Crystals of space group R3 that contain antimony: calculated mean nearest-neighbour distance, density and band gap

For this exercise we take 9 crystals of space group R3 that contain antimony and tabulate their mean nearest-neighbour distance, density and band gap, values that were calculated with r2SCAN using VASP.

```
crystal      mean nearest-neighbour distance (Å)  density (g/cm³)  band gap (eV)
Au4SnSb                                     2.86           13.662            0.0
PtBiSb                                      2.73           11.937            0.0
Pd4Sb4Te3Se                                 2.70            8.084            0.0
Pt4BiSb7                                    2.69           10.957            0.0
SnSbPS6                                     2.34            3.923            0.5
Na2BiSbO6                                   2.08            5.771            2.1
FeRuSb2O6                                   2.00            6.363            0.0
Li7SbO6                                     1.91            3.460            4.6
Li2SbAsO6                                   1.90            4.923            4.0
```

The density ranges from 3.460 g/cm³ for Li7SbO6 up to 13.662 g/cm³ for Au4SnSb. If we order the crystals by density, the band gap mostly decreases along the list, so a higher density tends to come with a smaller band gap. Na2BiSbO6 and SnSbPS6 go against this tendency. Na2BiSbO6 has the higher density (5.771 g/cm³ against 3.923 g/cm³), yet its band gap is larger: 2.1 eV against 0.5 eV. Among the crystals, 4 contain oxygen. Their mean density is 5.129 g/cm³, against 9.713 g/cm³ for the others.